Below are 11 crystals of space group R3m with their elastic constant C13, mean nearest-neighbour distance, Poisson's ratio and Young's modulus. All values come from PET-OMAD-S calculations run in UPET 0.3.1.

```
crystal     C13 (GPa)  mean nearest-neighbour distance (Å)  Poisson's ratio  Young's modulus (GPa)
Zr2Hf2N3        116.2                               2.2448             0.29                  248.1
CuRh2N2Cl2       83.1                               2.0580             0.37                   94.8
GaIn4Sb5         24.7                               2.7680             0.29                   54.4
Si4GeCN8         63.4                               1.6761             0.23                  341.6
InCdPS           37.8                               2.5238             0.32                   65.3
Tl3SbSe3         19.5                               2.8169             0.33                   23.3
ScVNO           134.6                               2.0880             0.25                  315.0
Ga7As5P2         33.2                               2.4064             0.26                   97.0
Hf2Ti2C3N       131.9                               2.1981             0.20                  422.2
Ta4B3           155.3                               2.2420             0.35                  195.1
KBrO3             9.5                               1.9172             0.18                   34.1
```

The elastic constant C13 and the Young's modulus tend to rise together: where the elastic constant C13 is higher, the Young's modulus is usually higher. Ta4B3 goes against this tendency. Its elastic constant C13 is higher than that of Si4GeCN8 (155.3 GPa against 63.4 GPa), yet its Young's modulus is lower (195.1 GPa against 341.6 GPa). Among the 5 crystals that contain nitrogen, the Young's modulus averages 284.3 GPa. The other crystals average 78.2 GPa.